Crystals that contain tellurium: density, formation energy and volume per atom

For 8 crystals that contain tellurium, density, formation energy and volume per atom were calculated with PET-OMAD-S in UPET 0.3.1, and the table gives the results. The mean atomic mass column follows directly from each formula.

| crystal | structure | density (g/cm³) | formation energy (eV/atom) | mean atomic mass (u) | volume per atom (Å³) |
|---|---|---|---|---|---|
| PdSnTe2 | P2_1/m | 7.375 | −0.237 | 120.08 | 27.0 |
| K4Li4Te3S | I4mm | 3.044 | −1.104 | 49.92 | 27.2 |
| GeSnTe2 | Fd-3m | 6.567 | −0.193 | 111.63 | 28.2 |
| GaGeSbTe4 | I-4m2 | 6.508 | −0.031 | 110.64 | 28.2 |
| Hg6Te2SeS3 | P3m1 | 7.834 | −0.141 | 136.16 | 28.9 |
| MgInTe2I | P2/m | 5.510 | −0.444 | 104.25 | 31.4 |
| CdPb3Te4 | Imma | 8.109 | −0.332 | 155.55 | 31.9 |
| NaAg2SbTe4 | I-42m | 5.271 | −0.103 | 108.86 | 34.3 |

Broadly, mean atomic mass rises with density. MgInTe2I and NaAg2SbTe4 go against this tendency. The density of MgInTe2I is 5.510 g/cm³ and that of NaAg2SbTe4 is 5.271 g/cm³, but the mean atomic mass of MgInTe2I, 104.25 u, is lower than that of NaAg2SbTe4, 108.86 u. The volume per atom of NaAg2SbTe4, 34.3 Å³, exceeds that of MgInTe2I, 31.4 Å³, enough to make NaAg2SbTe4 the less dense of the two although its atoms are heavier.